Crystals of space group Pnnm that contain tellurium and their lattice parameter c and maximum zone-centre phonon frequency without LO shift

The lattice parameter c and maximum zone-centre phonon frequency without LO shift shown here for 7 crystals of space group Pnnm that contain tellurium were obtained by calculation, with PET-OMat-S as the method and UPET as the program.

| crystal | c (Å) | max. phonon at Γ, no LO shift (cm⁻¹) |
|---|---|---|
| MoTe2 | 3.49 | 230.53 |
| FeTe2 | 3.84 | 257.32 |
| CrGeTe2 | 4.07 | 181.47 |
| RuTe2 | 4.07 | 227.15 |
| RhTe2 | 4.13 | 180.09 |
| IrTe2 | 4.15 | 190.69 |
| P2TeO8 | 5.22 | 1289.64 |

If we set the lattice parameter c against the maximum zone-centre phonon frequency without LO shift, no clear pattern emerges for these crystals.